The table lists gap between filled and empty levels and substitution energy for 9 tellurium-doped crystals that contain sulfur. All values were calculated with r2SCAN+D3(BJ) in GPAW 26.7.0.

```
crystal   crystal structure                      defect  gap between filled and empty levels (eV)  substitution energy (eV)
Ga3InS4                P3m1  Te-doped, cell of 32 atoms                                     1.624                      1.02
HfS2              CdI2 type  Te-doped, cell of 27 atoms                                     1.128                      1.56
Sn2SeS3                P3m1  Te-doped, cell of 36 atoms                                     1.000                      0.89
HfSeS                P2_1/m  Te-doped, cell of 24 atoms                                     0.901                      1.47
Hf2Se3S                  Pm  Te-doped, cell of 24 atoms                                     0.739                      0.94
HfSnSe3S               P3m1  Te-doped, cell of 24 atoms                                     0.697                      0.79
BiSI                   Pnma  Te-doped, cell of 24 atoms                                     0.568                      1.85
W2Se3S                P-6m2  Te-doped, cell of 36 atoms                                     0.506                      0.96
SbSI                   Pnma  Te-doped, cell of 24 atoms                                     0.335                      1.71
```

- For Te-doped BiSI the substitution energy is 1.85 eV, the highest value here. For Te-doped HfSnSe3S it is 0.79 eV, the lowest value.
- In this table the substitution energy and the gap between filled and empty levels show no clear relation.
- The mean substitution energy is 1.01 eV for crystals that contain selenium, of which there are 5. For the rest it is 1.54 eV.

All defects are neutral, and their energies refer to atoms exchanged with the pure elements.